This table presents the formation energy, refractive index at 193 nm and band gap of 18 crystals that contain zinc. The values were computed with r2SCAN using VASP.

```
crystal             formation energy (eV/atom)  refractive index at 193 nm  band gap (eV)
ZnCdC2N4 (R-3m)                         -0.084                        2.04           2.68
ZnBePb2As4 (I-42m)                      -0.115                        1.09           0.00
ZnCN2 (R-3m)                            -0.153                        1.97           2.51
ZnCuTe2 (P3m1)                          -0.283                        1.73           0.00
Zn3PbSe4 (Pm-3m)                        -0.422                        1.18           0.00
Cu2ZnSnS4 (Ama2)                        -0.491                        2.48           0.00
Zn3Hg2TeS4 (R3m)                        -0.559                        2.10           0.00
ZnCuO2 (P3m1)                           -1.075                        1.82           0.00
Mg3ZnSe4 (P-43m)                        -1.303                        2.17           2.81
ZnO (zinc blende)                       -1.652                        2.00           1.12
ZnGeO3 (R3c)                            -1.730                        2.29           2.38
Zn2GeO4 (I-42d)                         -1.762                        1.99           2.52
ZnGa2In2CdO8 (Pm)                       -1.825                        2.04           1.41
Zn4SiGeO8 (I-4)                         -2.016                        1.93           2.93
ZnSiO3 (R3c)                            -2.298                        2.20           4.53
Mg4ZnSnO6 (P-3m1)                       -2.347                        2.06           0.48
Mg4ZnCdO6 (P-3m1)                       -2.463                        1.98           2.81
Mg5ZnO6 (P-6m2)                         -2.748                        1.86           3.27
```

- The values of the refractive index at 193 nm and the formation energy vary independently of each other in this table, as far as can be seen.
- Although the refractive index at 193 nm of ZnCN2 (1.97) is close to that of Mg4ZnCdO6 (1.98), the two differ markedly in formation energy, with -0.153 eV/atom and -2.463 eV/atom.
- The refractive index at 193 nm ranges from 1.09 for ZnBePb2As4 to 2.48 for Cu2ZnSnS4.